## Computed values of bulk modulus and formation energy for crystals of two elements

The following table contains bulk modulus and formation energy for 15 crystals of two elements. The values were calculated with VASP at the PBEsol level.

| crystal | bulk modulus (GPa) | formation energy (eV/atom) |
|---|---|---|
| NaMg5 (P-62m) | 30.1 | 0.0571 |
| NbS (rock salt) | 180.1 | −0.6268 |
| Li3Sb (P4/mmm) | 30.5 | −0.4622 |
| Nb3Cd (Pm-3n) | 168.0 | 0.1674 |
| PtBi2 (I4/mmm) | 65.4 | −0.1250 |
| FeCu3 (Cu3Au type) | 163.7 | 0.2361 |
| SrLa (WC type) | 20.9 | 0.1679 |
| Al5Cd2 (I4/mmm) | 72.2 | 0.0809 |
| NiRh3 (P-6m2) | 274.4 | 0.0745 |
| Cu3Ir (Pmm2) | 210.7 | 0.1140 |
| TeSe (P4/mmm) | 49.9 | 0.0565 |
| CaGe2 (I4/mmm) | 55.7 | −0.3551 |
| TaNb (P2_1/m) | 197.2 | −0.0053 |
| WMo (CsCl type) | 303.3 | −0.0143 |
| Cd3Pb (Cu3Au type) | 52.8 | 0.0636 |

Among the crystals listed, FeCu3 has the highest formation energy, at 0.2361 eV/atom, and NbS the lowest, at −0.6268 eV/atom. No clear relation between the formation energy and the bulk modulus is apparent in this table. A close match in the formation energy is found between Nb3Cd and SrLa (0.1674 eV/atom and 0.1679 eV/atom). Their bulk moduli, 168.0 GPa and 20.9 GPa, are clearly apart.